The maximum shift of a host atom, outward shift of the neighbours and defect formation energy shown here were obtained from MACE-MPA-0+D3(BJ) calculations in MACE for 10 point defects in crystals that contain hafnium.

| crystal | crystal structure | defect | max. shift of a host atom (Å) | mean outward shift of neighbours (Å) | defect formation energy (eV) |
|---|---|---|---|---|---|
| Zr3HfO8 | Pmm2 | Zr vacancy (site 1 of 2), cell of 23 atoms | 0.22 | 0.174 | 15.797 |
| HfTi3O8 | P2/m | Ti vacancy (site 1 of 2), cell of 23 atoms | 0.90 | 0.313 | 13.430 |
| HfGeSn2O8 | Pm | Sn vacancy (site 2 of 2), cell of 23 atoms | 0.90 | 0.231 | 10.659 |
| ZrHf2TiO8 | Pm | O vacancy (next to 2 Hf and 1 Ti), cell of 23 atoms | 0.47 | 0.141 | 4.837 |
| Hf3GeO8 | C2 | O vacancy (site 4 of 4), cell of 23 atoms | 0.93 | -0.321 | 4.798 |
| Zr2HfTiO8 | Pm | O vacancy (site 5 of 8), cell of 23 atoms | 0.25 | 0.101 | 4.562 |
| HfTiN2Cl2 | Pmm2 | Cl vacancy (next to 2 Ti), cell of 23 atoms | 0.22 | 0.134 | 2.853 |
| ZrHfSiGeO8 | I-4 | Zr-on-Hf antisite, cell of 48 atoms | 0.02 | 0.021 | 0.520 |
| ZrHf3O8 | I-42m | Hf-on-Zr antisite, cell of 48 atoms | 0.03 | -0.028 | -0.632 |
| HfSn2SeS5 | P3m1 | Hf-on-Sn antisite (next to 6 S), cell of 36 atoms | 0.03 | -0.028 | -3.147 |

- The defect formation energy ranged from -3.147 eV for the Hf-on-Sn antisite in HfSn2SeS5 to 15.797 eV for the Zr vacancy in Zr3HfO8.
- Crystals with a higher defect formation energy tended to have a larger outward shift of the neighbours as well.
- An exception to this was the O vacancy in Hf3GeO8: its defect formation energy (4.798 eV) was higher than that of the Zr-on-Hf antisite in ZrHfSiGeO8 (0.520 eV), but its outward shift of the neighbours (-0.321 Å) was smaller than that of the Zr-on-Hf antisite in ZrHfSiGeO8 (0.021 Å).

The defects were neutral, and their energies were taken for atoms exchanged with the pure elements.